For 6 crystals of the CsCl type that contain zinc, the table gives the density of states near the Fermi level and lattice parameter a as calculated with LDA in Quantum ESPRESSO. The mean atomic mass follows from the chemical formula alone and did not need any calculation.

```
crystal  DOS within 0.2 eV of the Fermi level (states/eV per atom)  mean atomic mass (u)  a (Å)
BaZn                                                           0.7                   101  3.908
YZn                                                            1.2                    77  3.470
ZnAg                                                           0.2                    87  3.071
LaZn                                                           1.0                   102  3.640
MgZn                                                           0.3                    45  3.199
ZnNi                                                           0.6                    62  2.806
```

A larger lattice parameter a mostly goes with a higher mean atomic mass in this table. The tendency does not hold for BaZn and LaZn: BaZn has the larger lattice parameter a, 3.908 Å against 3.640 Å, but a lower mean atomic mass, 101 u against 102 u.